Films with (11-20) faces: electron affinity, ionisation energy and band gap

For 14 films with (11-20) faces we calculated the electron affinity, ionisation energy and band gap with HSE06 in VASP 6.6.1, and the table collects those values. Just so it's clear, the relaxation of the structures was done earlier, with r2SCAN.

| crystal | crystal structure | film | electron affinity (eV) | ionisation energy (eV) | band gap (eV) |
|---|---|---|---|---|---|
| Si(11-20) | R-3 | 16.4 Å, H-capped | 3.9 | 4.7 | 0.81 |
| BaSrO2(11-20) | P-6m2 | 5.5 Å | 1.3 | 3.0 | 1.72 |
| AlGeP(11-20) | P3m1 | 3.9 Å | 4.0 | 5.6 | 1.63 |
| BeCdHgSe3(11-20) | P3m1 | 8.1 Å | 4.0 | 6.2 | 2.20 |
| In3P2N(11-20) | P3m1 | 5.9 Å | 4.2 | 5.6 | 1.35 |
| In2AsP(11-20) | R3m | 8.4 Å | 3.7 | 5.4 | 1.73 |
| ZnCd4Te5(11-20) | R3m | 9.1 Å | 3.6 | 5.8 | 2.23 |
| Al3SbAs2(11-20) | P3m1 | 6.2 Å | 4.8 | 5.6 | 0.80 |
| BaAgAs(11-20) | P6_3/mmc | 9.1 Å | 2.7 | 3.6 | 0.97 |
| InCdSbS(11-20) | R3m | 4.4 Å | 3.1 | 5.8 | 2.64 |
| Al2SbAs(11-20) | P3m1 | 6.3 Å | 4.3 | 5.6 | 1.26 |
| Pb2TeS(11-20) | R-3m | 6.5 Å | 4.4 | 4.6 | 0.24 |
| ZnCd4Te4Se(11-20) | R3m | 6.7 Å | 3.6 | 5.8 | 2.28 |
| NaBiO3(11-20) | R-3 | 8.4 Å | 5.7 | 8.1 | 2.41 |

For ionisation energy, the two ends are NaBiO3(11-20) at 8.1 eV and BaSrO2(11-20) at 3.0 eV. Now compare band gap with ionisation energy: crystals with a larger band gap mostly have a higher ionisation energy too. Against the trend, BaSrO2(11-20) has a larger band gap than Al3SbAs2(11-20), 1.72 eV against 0.80 eV, and an ionisation energy that is lower, 3.0 eV against 5.6 eV.